### Summary of calculated band gap and effective hole mass in crystals of four elements

Here we summarize LDA calculations in CP2K of the band gap and effective hole mass for 7 crystals of four elements. The structures used here come from an earlier relaxation with PBEsol. The mean atomic mass is not a result of the calculations. It follows directly from the formula.

```
crystal	structure	mean atomic mass (u)	band gap (eV)	hole mass (mₑ)
ScAl2BiO6	P4_2/mcm	40.4	2.30	0.87
ZnCd3SeS3	Ima2	72.2	0.74	0.24
Zn3CdHgSe5	Imm2	90.4	0.31	0.09
Cu2BiSbS4	Pmn2_1	73.3	0.47	2.69
AlGa3In2N6	P31m	45.8	1.27	0.38
LaYSc2O6	P4/mmm	41.4	2.44	0.70
Sc2Al3BN6	Cm	22.1	2.81	3.95
```

Crystals with a higher mean atomic mass mostly have a smaller band gap, though the trend is not strict. The trend does not hold for LaYSc2O6 and ScAl2BiO6. With 41.4 u against 40.4 u, LaYSc2O6 has the higher mean atomic mass, and still its band gap, at 2.44 eV, is larger than that of ScAl2BiO6, at 2.30 eV. The 3 crystals that contain scandium have a mean band gap of 2.52 eV, and the others one of 0.70 eV.